## Comparing crystals that contain sulfur by shear modulus, elastic constant C33 and elastic constant C12

The table below lists the shear modulus, elastic constant C33 and elastic constant C12 of 10 crystals that contain sulfur. All values were calculated with PBEsol in the unnamed plane-wave code.

| crystal | structure | shear modulus (GPa) | C33 (GPa) | C12 (GPa) |
|---|---|---|---|---|
| Hg3TeS2 | P3m1 | 13.55 | 84.7 | 40.7 |
| MgAg2SnS4 | I-42m | 15.00 | 74.7 | 56.1 |
| MgCd2HgS4 | I-42m | 17.17 | 73.7 | 53.3 |
| BeCd5Se3S3 | P3m1 | 17.49 | 107.6 | 44.6 |
| LiGaS2 | I-42d | 21.60 | 64.5 | 30.6 |
| GaTlCu2S4 | I-42m | 28.42 | 97.8 | 64.4 |
| Sr6SiSN2 | P4/mmm | 33.33 | 109.0 | 20.7 |
| SrCaS2 | P4/mmm | 37.56 | 130.3 | 46.2 |
| Al3CuP2S2 | P-4m2 | 39.41 | 119.9 | 42.6 |
| Zn3Be2SeS4 | R3m | 39.44 | 168.3 | 55.4 |

As a general tendency, the elastic constant C33 and the shear modulus rise together: crystals whose elastic constant C33 is higher usually have a higher shear modulus. This does not hold for Hg3TeS2 and LiGaS2. Although Hg3TeS2 has the higher elastic constant C33 of the two (84.7 GPa against 64.5 GPa), its shear modulus is lower, at 13.55 GPa against 21.60 GPa. Of the crystals in the table, Zn3Be2SeS4 has the highest shear modulus, at 39.44 GPa, and Hg3TeS2 has the lowest, at 13.55 GPa. Compare BeCd5Se3S3 and Sr6SiSN2: the elastic constant C33 is nearly equal (107.6 GPa and 109.0 GPa), yet the shear modulus differs clearly (17.49 GPa and 33.33 GPa).